Table of mean nearest-neighbour distance and surface energy for films with (110) faces

This entry gives mean nearest-neighbour distance and surface energy for 9 films with (110) faces. The values come from SevenNet-l3i5+D3(BJ) calculations in SevenNet.

| crystal | crystal structure | film | mean nearest-neighbour distance (Å) | surface energy (J/m²) |
|---|---|---|---|---|
| InAs(110) | zinc blende | 12.9 Å | 2.6457 | 0.6 |
| AlAgS2(110) | I-42d | 8.0 Å | 2.2895 | 0.7 |
| AlN(110) | zinc blende | 15.6 Å | 1.8676 | 2.7 |
| TiO2(110) | rutile | 13.0 Å | 1.8737 | 0.8 |
| SrCl2(110) | fluorite | 22.0 Å | 2.9789 | 0.4 |
| GaAs(110) | zinc blende | 6.0 Å | 2.4434 | 0.8 |
| CdTe(110) | zinc blende | 9.3 Å | 2.7882 | 0.3 |
| NaF(110) | rock salt | 16.4 Å | 2.2847 | 0.9 |
| AlP(110) | zinc blende | 9.7 Å | 2.3374 | 1.1 |

The largest mean nearest-neighbour distance is that of SrCl2(110), at 2.9789 Å. The smallest mean nearest-neighbour distance is that of AlN(110), at 1.8676 Å. There is a tendency here. Crystals with a higher surface energy usually have a smaller mean nearest-neighbour distance. AlP(110) goes against this: its surface energy is higher than that of TiO2(110) (1.1 J/m² against 0.8 J/m²), yet its mean nearest-neighbour distance is larger (2.3374 Å against 1.8737 Å).